The table lists 6 crystals that contain cadmium together with their mean nearest-neighbour distance, effective hole mass and density. All values were calculated with rSCAN in GPAW 26.7.0.

| crystal | structure | mean nearest-neighbour distance (Å) | hole mass (mₑ) | density (g/cm³) |
|---|---|---|---|---|
| CdTe | zinc blende | 2.8325 | 0.20 | 5.70 |
| CdSe | zinc blende | 2.6512 | 0.22 | 5.54 |
| ZnCdTe2 | P3m1 | 2.6951 | 0.26 | 5.68 |
| CdSe | wurtzite | 2.6506 | 0.26 | 5.53 |
| CdS | wurtzite | 2.5381 | 0.41 | 4.76 |
| Cd4H5F3 | P-43m | 2.2265 | 0.48 | 5.99 |

Compare the columns for mean nearest-neighbour distance and effective hole mass. Where the mean nearest-neighbour distance is larger, the effective hole mass is mostly smaller. The tendency does not hold everywhere. Take ZnCdTe2 and CdSe (zinc blende). The mean nearest-neighbour distance of ZnCdTe2 is 2.6951 Å and that of CdSe (zinc blende) is 2.6512 Å, so ZnCdTe2 has the larger mean nearest-neighbour distance. Even so, the effective hole mass of ZnCdTe2 is larger than that of CdSe (zinc blende), 0.26 mₑ compared with 0.22 mₑ. The effective hole mass is largest for Cd4H5F3 (0.48 mₑ) and smallest for CdTe (0.20 mₑ).